We calculated formation energy and volume per atom for 7 crystals of space group I4mm with PBEsol, using GPAW, and put the results in the table below.

| crystal | formation energy (eV/atom) | volume per atom (Å³) |
|---|---|---|
| AlCoCu | -0.210 | 11.6 |
| BaCuSnO4 | -1.447 | 13.5 |
| Zr3HfSi4Se2S2 | -1.231 | 17.2 |
| SrNiGe3 | -0.528 | 18.6 |
| Hf4Si4Te3S | -0.863 | 20.0 |
| BaCuSnS4 | -0.553 | 23.0 |
| BaCuSnSe4 | -0.511 | 26.8 |

Between volume per atom and formation energy there's no clear relation in this table. The range of volume per atom runs from 11.6 Å³ for AlCoCu up to 26.8 Å³ for BaCuSnSe4. Here's a clean series where only one element changes down the group: BaCuSnO4 13.5 Å³, BaCuSnS4 23.0 Å³, BaCuSnSe4 26.8 Å³. Volume per atom climbs at each step.